Results for point defects in crystals that contain magnesium: defect formation energy and maximum gap near the Fermi level

We calculated defect formation energy and maximum gap near the Fermi level for 17 point defects in crystals that contain magnesium with PBEsol. GPAW was used for all runs. The results are listed below.

```
crystal       crystal structure                                                                      defect  defect formation energy (eV)  max. gap near the Fermi level (eV)
Mg2SiGeO6                    R3                                   O vacancy (site 1 of 2), cell of 39 atoms                         5.918                                2.91
MgZnGe2O6                    R3                                         Ge-on-Mg antisite, cell of 40 atoms                         5.086                                1.68
CaMg5Te6                     Cm                           Mg-on-Te antisite (site 6 of 6), cell of 24 atoms                         4.204                                1.17
MgZn2S3                     R3m                         S vacancy (next to 1 Mg and 3 Zn), cell of 23 atoms                         3.951                                1.29
MgZn2O3                      R3                                   O vacancy (site 4 of 4), cell of 23 atoms                         3.865                                1.59
Mg3As2                 P4_2/nmc                                  Mg vacancy (site 3 of 3), cell of 39 atoms                         3.302                                1.16
CaMg3H8                    Immm                                  Mg vacancy (site 2 of 2), cell of 23 atoms                         3.076                                1.70
MgS                   rock salt                                            H interstitial, cell of 33 atoms                         2.797                                1.81
MgCd3Te2Se2                  Pm                                 Se vacancy (next to 4 Cd), cell of 31 atoms                         2.730                                1.12
MgSiAs2                   I-42d                                                As vacancy, cell of 31 atoms                         2.619                                0.39
MgZnTe2                    P3m1                                                Zn vacancy, cell of 35 atoms                         2.607                                1.32
MgAl2Se2S2               I4_1md                                           Mg interstitial, cell of 29 atoms                         1.463                                0.91
MgCd2AsP                   P3m1                   Cd vacancy (next to 3 As, 3 Cd and 1 P), cell of 29 atoms                         1.112                                0.23
Mg2Zn4Te3Se3               P3m1                                           Mg interstitial, cell of 37 atoms                         0.961                                0.37
MgSc2Se4                 spinel                                           Se interstitial, cell of 29 atoms                         0.942                                0.82
Mg2SiSnAs4                   C2  Si-on-Sn antisite, −3% biaxial strain in the (110) plane, cell of 32 atoms                        −0.130                                1.07
MgZnCdO3                 Cmc2_1                                         Zn-on-Cd antisite, cell of 24 atoms                        −0.748                                0.97
```

Crystals with a higher defect formation energy mostly have a larger maximum gap near the Fermi level as well. The tendency does not hold for the Mg-on-Te antisite in CaMg5Te6 and the H interstitial in MgS. Here the Mg-on-Te antisite in CaMg5Te6 has the higher defect formation energy, 4.204 eV against 2.797 eV, but a smaller maximum gap near the Fermi level, 1.17 eV against 1.81 eV. Another case is the As vacancy in MgSiAs2 compared with the Si-on-Sn antisite in Mg2SiSnAs4. The As vacancy in MgSiAs2 has the higher defect formation energy of the two, 2.619 eV, while the Si-on-Sn antisite in Mg2SiSnAs4 has −0.130 eV. However, the maximum gap near the Fermi level of the As vacancy in MgSiAs2 is 0.39 eV, which is smaller than the value for the Si-on-Sn antisite in Mg2SiSnAs4, 1.07 eV. The defects are neutral. Their energies are for atoms exchanged with the pure elements.